Calculations with r2SCAN in VASP yield the formation energy and effective hole mass for 11 crystals that contain oxygen. These values make up the table.

```
crystal              structure  formation energy (eV/atom)  hole mass (mₑ)
La3Y3TaNbO14                P1                     -3.7193           1.992
La3Y3Nb2O14                 C2                     -3.6619           1.753
Hf2TaIrO8                 Cmm2                     -2.9572           1.845
HfSnO3        cubic perovskite                     -2.6376           0.413
TiSnO3                    I4/m                     -2.5425           0.782
Li2NbVO6                  P4/m                     -2.5396           1.774
TaNb2AsO10                  Pm                     -2.4253           1.718
RbYTeO                    Pmm2                     -2.0131           0.415
SnO2                    rutile                     -1.9021           1.409
SiSn3O8                   P3m1                     -1.7235           3.004
NaTlO2                    R-3m                     -1.2523           1.143
```

Within this set, knowing the formation energy of a crystal says little about its effective hole mass.